**Table of band gaps for crystals of space group P4/nmm that contain oxygen**

12 crystals of space group P4/nmm that contain oxygen were calculated with LDA (VWN) in FLEUR. The table gives their band gaps. Structures were relaxed beforehand with PBE+D3(BJ). The mean atomic mass is derived from the composition alone, not from the calculations.

```
crystal  mean atomic mass (u)  band gap (eV)
BiClO                    86.8          2.520
LaBiS2O                  85.6          0.777
BaO                      76.7          3.289
PbSO                     85.1          0.000
HfSiO                    74.2          0.000
As2Te2O                  84.2          0.000
Bi2Te2O                 137.8          0.443
NdIO                     95.7          0.000
PbO                     111.6          1.230
SnO                      67.4          0.000
Bi2Se2O                 118.4          0.718
SbBrO                    72.6          1.473
```

Sorting by band gap gives no recognizable pattern in mean atomic mass.